The mean nearest-neighbour distance, density, effective electron mass and band gap of crystals of space group I4/mcm that contain oxygen

For 7 crystals of space group I4/mcm that contain oxygen, the table gives the mean nearest-neighbour distance, density, effective electron mass and band gap. The values come from calculations with PBE, carried out in CP2K 2026.2.

```
crystal	mean nearest-neighbour distance (Å)	density (g/cm³)	electron mass (mₑ)	band gap (eV)
ScBiO3	2.16	7.45	0.277	0.863
ScAlO3	1.92	4.16	1.237	2.782
YAlO3	1.98	5.29	0.645	3.700
LaAlO3	2.05	6.35	0.478	3.389
AlBiO3	2.04	8.46	0.212	1.315
KBa4P3O	2.71	4.19	0.745	1.304
GaBiO3	2.10	8.91	0.241	1.122
```

On the whole, the crystals with the larger effective electron mass are those with the lower density. Compare GaBiO3 with AlBiO3. The effective electron mass is 0.241 mₑ for GaBiO3 and 0.212 mₑ for AlBiO3. The density, however, is 8.91 g/cm³ for GaBiO3 and 8.46 g/cm³ for AlBiO3, so it is higher for GaBiO3. Among these crystals, ScAlO3 reaches the largest effective electron mass. The crystal with the smallest effective electron mass is AlBiO3. Of the crystals in the table, 3 contain bismuth. Their effective electron mass averages 0.243 mₑ, against 0.776 mₑ for the others. The series ScAlO3 1.237 mₑ, YAlO3 0.645 mₑ, LaAlO3 0.478 mₑ replaces one element by its heavier homologues. Each replacement lowers the effective electron mass.